We report the distance to the site's neighbours and substitution energy of 11 point defects in crystals that contain antimony. All values were computed with PBEsol in VASP 6.6.1.

| crystal | crystal structure | defect | mean distance to neighbours (Å) | substitution energy (eV) |
|---|---|---|---|---|
| AlBSb2 | P-4m2 | Ge-doped, cell of 32 atoms | 2.7336 | -0.75 |
| InSb | zinc blende | S-doped, cell of 32 atoms | 2.6926 | -0.40 |
| NaZnSb | P4/nmm | Au-doped, cell of 24 atoms | 2.8225 | -0.09 |
| TiSb2 | I4/mcm | Sn-doped, cell of 24 atoms | 2.9184 | 0.15 |
| ScBi2SbTe6 | – | Ga-doped, sheet, cell of 20 atoms | 3.0885 | 0.37 |
| GaIn2Sb3 | P3m1 | Cd-doped, cell of 24 atoms | 2.7546 | 0.38 |
| BaMn2Sb2 | I4/mmm | La-doped, cell of 25 atoms | 3.4634 | 0.49 |
| Au5Sb | R32 | P-doped, cell of 24 atoms | 2.9356 | 0.78 |
| Sb4Te3Se3 | P-1 | P-doped, cell of 30 atoms | 2.6478 | 0.92 |
| GeSnSb4Te8 | – | Bi-doped, sheet, cell of 28 atoms | 3.0740 | 1.06 |
| BSb | zinc blende | C-doped, cell of 54 atoms | 2.2634 | 2.19 |

Among these crystals, the substitution energy is highest for C-doped BSb (2.19 eV). It is lowest for Ge-doped AlBSb2 (-0.75 eV). Knowing the distance to the site's neighbours of a crystal here does not indicate its substitution energy in any clear way. With distances to the site's neighbours of 2.6926 Å and 2.6478 Å, S-doped InSb and P-doped Sb4Te3Se3 are almost equal in distance to the site's neighbours. Their substitution energies, -0.40 eV and 0.92 eV, are well apart.